Calculated volume per atom and maximum atomic spin moment of crystals of four elements

Using the unnamed code with PBEsol, I obtained the volume per atom and maximum atomic spin moment of 13 crystals of four elements, listed in the table below. The mean atomic mass follows from the formula alone and is not a result of the calculations.

```
crystal      structure  volume per atom (Å³)  mean atomic mass (u)  max. spin moment of an atom (μB)
TiNb2VSe8           Cm                24.296                 76.37                               1.1
EuAlGa2Pt         Imm2                19.187                102.69                               6.7
KEuCu5Pd5         Cmm2                16.521                 86.74                               6.6
Ba2GaFe3O8          P3                16.002                 45.71                               3.7
TiNb5Co8Ag2       P2/m                13.519                 74.98                               1.0
Sr4CoSbO8         C2/m                13.489                 47.08                               0.6
Co3CuAg2Ir6         Pm                13.363                134.12                               1.4
Co3Ni4Pd8Pt        R3m                13.003                 91.13                               2.0
VCoAsO6             Cc                12.802                 31.20                               2.4
GdYCuO4           Cmcm                12.285                 53.39                               6.8
Cu4SiGeO8          I-4                11.492                 34.49                               0.5
Ba2SrFe3O9       P-3m1                11.443                 44.92                               2.8
CrWMoN3            R32                 9.384                 62.30                               1.3
```

I could not identify a clear trend linking the mean atomic masses to the maximum atomic spin moments in this set.